**Work function and density of states near the Fermi level of films with (010) faces that contain iridium**

I calculated the work function and density of states near the Fermi level of 9 films with (010) faces that contain iridium with PBE. The program used was VASP 6.6.1. The results are collected in the table. The structures used here come from an earlier relaxation with PBEsol.

| crystal | crystal structure | film | work function (eV) | DOS within 0.2 eV of the Fermi level (states/eV per atom) |
|---|---|---|---|---|
| PtIr3(010) | Pmmn | 7.7 Å | 5.583 | 1.4 |
| CoNi2IrSi4(010) | – | 12 Å, Ir at the surface | 4.562 | 0.4 |
| NiIrGe2(010) | P2_1/m | 5.4 Å | 4.693 | 0.5 |
| TiIrSi2(010) | P2_1/m | 8.0 Å | 4.773 | 0.6 |
| IrWO4(010) | Cmmm | 10.0 Å | 4.716 | 0.4 |
| PtIrSi2(010) | P2_1/m | 7.1 Å | 4.869 | 0.5 |
| Al4Cu5Ir(010) | C2/m | 8.0 Å | 4.663 | 0.4 |
| PtIr(010) | Pmmn | 5.8 Å | 5.533 | 1.5 |
| AlCo2Ir(010) | Immm | 8.2 Å | 4.758 | 1.1 |

Crystals with a larger work function tend to have a higher density of states near the Fermi level as well. This is a general trend and not a strict rule. Comparing PtIrSi2(010) and AlCo2Ir(010) shows an exception. The work function is larger for PtIrSi2(010) (4.869 eV) than for AlCo2Ir(010) (4.758 eV). The density of states near the Fermi level, however, is lower for PtIrSi2(010) (0.5 states/eV per atom) than for AlCo2Ir(010) (1.1 states/eV per atom).